Calculations with optB88-vdW in SIESTA 5.4.2 were carried out for 16 crystals that contain silicon, and the resulting formation energy, density and mean nearest-neighbour distance are tabulated below. The mean atomic mass is not a result of the calculations but follows directly from the chemical formula.

| crystal | structure | formation energy (eV/atom) | density (g/cm³) | mean atomic mass (u) | mean nearest-neighbour distance (Å) |
|---|---|---|---|---|---|
| TiSi2O6 | C222 | -2.94 | 2.3 | 22.23 | 1.66 |
| Hf2SiGeO8 | I-4m2 | -3.14 | 7.1 | 48.81 | 1.78 |
| LiSi2N3 | Cmc2_1 | -1.41 | 2.9 | 17.52 | 1.79 |
| TiSiSn2O8 | C2/m | -2.34 | 5.5 | 36.78 | 1.90 |
| SiC | zinc blende | -0.28 | 3.1 | 20.05 | 1.91 |
| Mg4SiGe2SnN8 | P1 | -0.94 | 4.2 | 31.33 | 1.92 |
| Cd2SiGeN4 | I-4 | -0.50 | 6.1 | 47.70 | 1.92 |
| Si4GeC3 | P3m1 | 0.03 | 3.3 | 27.63 | 1.98 |
| Si3Ge4Sn2C | Cm | 0.25 | 4.6 | 62.42 | 2.31 |
| ZnSiP2 | I-42d | -0.31 | 3.3 | 38.85 | 2.32 |
| CoNiPd2Si4 | P2_1/m | -0.33 | 6.9 | 55.35 | 2.39 |
| Ni3Pt2MoSi6 | P4mm | -0.33 | 8.5 | 69.22 | 2.39 |
| CoNiPd2Si4 | P4mm | -0.32 | 6.9 | 55.35 | 2.40 |
| Si3Sn | Fmm2 | 0.21 | 3.3 | 50.74 | 2.45 |
| ScNbSi2 | Pmn2_1 | -0.68 | 4.8 | 48.51 | 2.56 |
| ZrTi2TaSi4 | Cmmm | -0.39 | 6.1 | 60.03 | 2.64 |

As a rule, though not without exceptions, the mean atomic mass is higher for those crystals whose mean nearest-neighbour distance is larger. Exceptions do occur. For Si4GeC3, a mean nearest-neighbour distance of 1.98 Å is found together with a mean atomic mass of 27.63 u, and for Hf2SiGeO8, a mean nearest-neighbour distance of 1.78 Å together with a mean atomic mass of 48.81 u. Thus Si4GeC3 has the larger mean nearest-neighbour distance, but its mean atomic mass is lower. Of the crystals listed, ZrTi2TaSi4 has the largest mean nearest-neighbour distance (2.64 Å), while TiSi2O6 has the smallest mean nearest-neighbour distance (1.66 Å). If Hf2SiGeO8 is compared with LiSi2N3, the values of mean nearest-neighbour distance, 1.78 Å and 1.79 Å, are seen to be close, while those of mean atomic mass, 48.81 u and 17.52 u, are not.